Crystals that contain calcium compared by volume per atom and band gap

For 12 crystals that contain calcium, volume per atom and band gap were calculated with PBEsol, using VASP 6.6.1. The results are collected below.

```
crystal	structure	volume per atom (Å³)	band gap (eV)
SrCa	Pmmm	45.9	0.0
SrCa2Te3	C2/c	32.9	1.4
CaYMg4	F-43m	26.3	0.0
CaGeSnPb5O2	Amm2	24.0	0.0
CaLi2HfSn4	P4/mmm	21.9	0.0
CaBAs	C2/m	20.5	0.0
BaCaPd4As4	I4/mmm	19.9	0.0
CaP3	C2/m	19.2	0.0
CaLaPd4Ge4	C2/m	18.8	0.0
CaVO3	Cmcm	16.5	0.8
CaZn4Cu	Cmmm	16.3	0.0
CaTa3Pb2O9	P4/mmm	13.0	0.0
```

No consistent trend connects the band gaps to the volumes per atom in this set. CaVO3 and CaZn4Cu have nearly the same volume per atom (16.5 Å³ and 16.3 Å³) but clearly different band gaps (0.8 eV and 0.0 eV).